### Point defects in crystals that contain carbon: calculated density of states near the Fermi level and defect formation energy

The table gives the density of states near the Fermi level and defect formation energy of 14 point defects in crystals that contain carbon, all of which I computed at the PBE level using VASP.

```json
[
  {"crystal": "HfTaNb2C3", "crystal structure": "R3m", "defect": "Hf vacancy, cell of 27 atoms", "DOS within 0.4 eV of the Fermi level (states/eV per atom)": 0.4, "defect formation energy (eV)": 3.9},
  {"crystal": "Hf3CN2", "crystal structure": "P-3m1", "defect": "Hf vacancy (next to 3 C and 3 N), cell of 23 atoms", "DOS within 0.4 eV of the Fermi level (states/eV per atom)": 0.2, "defect formation energy (eV)": 4.3},
  {"crystal": "Nb2CN", "crystal structure": "Imm2", "defect": "Nb vacancy, cell of 31 atoms", "DOS within 0.4 eV of the Fermi level (states/eV per atom)": 0.5, "defect formation energy (eV)": 4.1},
  {"crystal": "HfTiCN", "crystal structure": "R3m", "defect": "Hf-on-Ti antisite, cell of 28 atoms", "DOS within 0.4 eV of the Fermi level (states/eV per atom)": 0.3, "defect formation energy (eV)": -0.2},
  {"crystal": "Si4Ge3C", "crystal structure": "Amm2", "defect": "C vacancy, cell of 31 atoms", "DOS within 0.4 eV of the Fermi level (states/eV per atom)": 0.2, "defect formation energy (eV)": 0.5},
  {"crystal": "Si2GeC", "crystal structure": "P-4m2", "defect": "Ge interstitial, cell of 33 atoms", "DOS within 0.4 eV of the Fermi level (states/eV per atom)": 0.2, "defect formation energy (eV)": 2.1},
  {"crystal": "Si5Ge2SnC4", "crystal structure": "P3m1", "defect": "Sn-on-Si antisite (site 3 of 5), cell of 36 atoms", "DOS within 0.4 eV of the Fermi level (states/eV per atom)": 0.2, "defect formation energy (eV)": 1.8},
  {"crystal": "TaSi3SnC3", "crystal structure": "Pmm2", "defect": "Sn interstitial, cell of 33 atoms", "DOS within 0.4 eV of the Fermi level (states/eV per atom)": 0.1, "defect formation energy (eV)": -0.2},
  {"crystal": "Zr3CN2", "crystal structure": "I4/mmm", "defect": "N-on-C antisite, cell of 30 atoms", "DOS within 0.4 eV of the Fermi level (states/eV per atom)": 0.3, "defect formation energy (eV)": -1.6},
  {"crystal": "Nb3CN2", "crystal structure": "P-6m2", "defect": "N interstitial, cell of 25 atoms", "DOS within 0.4 eV of the Fermi level (states/eV per atom)": 0.2, "defect formation energy (eV)": 2.3},
  {"crystal": "HfNbCN", "crystal structure": "P4/mmm", "defect": "Nb-on-Hf antisite, cell of 32 atoms", "DOS within 0.4 eV of the Fermi level (states/eV per atom)": 0.4, "defect formation energy (eV)": 1.2},
  {"crystal": "Ta3Nb2C5", "crystal structure": "R-3m", "defect": "Ta vacancy (site 1 of 2), cell of 39 atoms", "DOS within 0.4 eV of the Fermi level (states/eV per atom)": 0.3, "defect formation energy (eV)": 4.2},
  {"crystal": "TaNb2C3", "crystal structure": "Immm", "defect": "Ta-on-Nb antisite, cell of 30 atoms", "DOS within 0.4 eV of the Fermi level (states/eV per atom)": 0.4, "defect formation energy (eV)": -0.1},
  {"crystal": "In2CO", "crystal structure": "R3m", "defect": "C vacancy, cell of 27 atoms", "DOS within 0.4 eV of the Fermi level (states/eV per atom)": 0.2, "defect formation energy (eV)": -1.7}
]
```

The Hf vacancy in Hf3CN2 shows the highest defect formation energy in the table, 4.3 eV, while the C vacancy in In2CO shows the lowest, −1.7 eV. Within this table, the density of states near the Fermi level and the defect formation energy appear to be unrelated. Averaged over the 6 crystals that contain niobium, the defect formation energy is 2.6 eV. The remaining crystals average 0.6 eV. The energies I report are for neutral defects, where the exchanged atoms come from or go to the pure elements.